## Maximum shift of a host atom and density of states near the Fermi level of point defects in crystals that contain germanium

The values in the table were obtained from PBE calculations in VASP and cover the maximum shift of a host atom and density of states near the Fermi level of 17 point defects in crystals that contain germanium.

\begin{tabular}{lrrrr}
\hline
crystal & crystal structure & defect & max. shift of a host atom (Å) & DOS within 0.4 eV of the Fermi level (states/eV per atom) \\
\hline
GePb & zinc blende & Pb vacancy, cell of 31 atoms & 3.14 & 0.327 \\
SiGe4C5 & Cm & Ge interstitial, cell of 31 atoms & 1.97 & 0.132 \\
GeSn & P3m1 & Sn vacancy (next to 4 Sn), cell of 31 atoms & 0.62 & 0.291 \\
Si3Ge2Sn2C3 & P3m1 & Si-on-C antisite (site 2 of 3), cell of 30 atoms & 0.40 & 0.106 \\
Si2GeC & P3m1 & Ge-on-Si antisite (3-fold site), cell of 36 atoms & 0.39 & 0.172 \\
BaSrAl7Ge & P4mm & O interstitial, cell of 31 atoms & 0.35 & 0.311 \\
Ta3Si5Ge & C2 & Si-on-Ta antisite (10-fold site), cell of 27 atoms & 0.25 & 0.324 \\
W3Si5Ge & Fmm2 & Si vacancy (next to 3 Ge, 2 Si and 5 W), cell of 26 atoms & 0.21 & 0.345 \\
MoSiGe & I4mm & C interstitial, cell of 28 atoms & 0.20 & 0.238 \\
W4Si7Ge & Amm2 & Si vacancy (site 1 of 5), cell of 23 atoms & 0.18 & 0.335 \\
Ti2SiGe & Pmmm & Ti-on-Si antisite, cell of 32 atoms & 0.17 & 0.768 \\
Si2Ge2SnC & Imm2 & Ge-on-Sn antisite, cell of 30 atoms & 0.16 & 0.217 \\
Si5Ge2C3 & R3m & Ge-on-Si antisite (site 5 of 5), cell of 30 atoms & 0.09 & 0.220 \\
GeSb2Te3Se & R3m & Te-on-Sb antisite (site 2 of 2), cell of 28 atoms & 0.08 & 0.383 \\
Hf2Ge & I4/mcm & Hf-on-Ge antisite, −2\% biaxial strain in the (001) plane, cell of 24 atoms & 0.07 & 0.600 \\
SiGeSn2 & P3m1 & Ge-on-Si antisite, cell of 36 atoms & 0.06 & 0.262 \\
Si5Ge2SnC4 & P3m1 & Si-on-Ge antisite (3-fold site), cell of 36 atoms & 0.05 & 0.161 \\
\hline
\end{tabular}

The density of states near the Fermi level did not follow the maximum shift of a host atom in any clear way across these crystals.